Calculated longitudinal speed of sound, Debye temperature, Poisson's ratio and minimum optical phonon frequency for crystals of space group C2/m that contain oxygen

Here we give calculated longitudinal speed of sound, Debye temperature, Poisson's ratio and minimum optical phonon frequency for 6 crystals of space group C2/m that contain oxygen. All values come from PBEsol runs in VASP.

| crystal | longitudinal speed of sound (km/s) | elastic Debye temperature (K) | Poisson's ratio | min. optical phonon at Γ (cm⁻¹) |
|---|---|---|---|---|
| ScInCu2O4 | 5.9 | 376.54 | 0.3728 | 60.4 |
| Ba2Nb2O7 | 4.2 | 234.01 | 0.3701 | 58.4 |
| Cs2CuAuO2 | 2.2 | 115.84 | 0.3602 | 30.6 |
| TiZnO3 | 6.3 | 443.61 | 0.3517 | 95.4 |
| Sr2HfSnO6 | 6.2 | 474.28 | 0.2868 | 73.8 |
| MgGeO3 | 7.1 | 598.93 | 0.2650 | 136.1 |

Ranking by minimum optical phonon frequency and ranking by longitudinal speed of sound give the same order, without exception.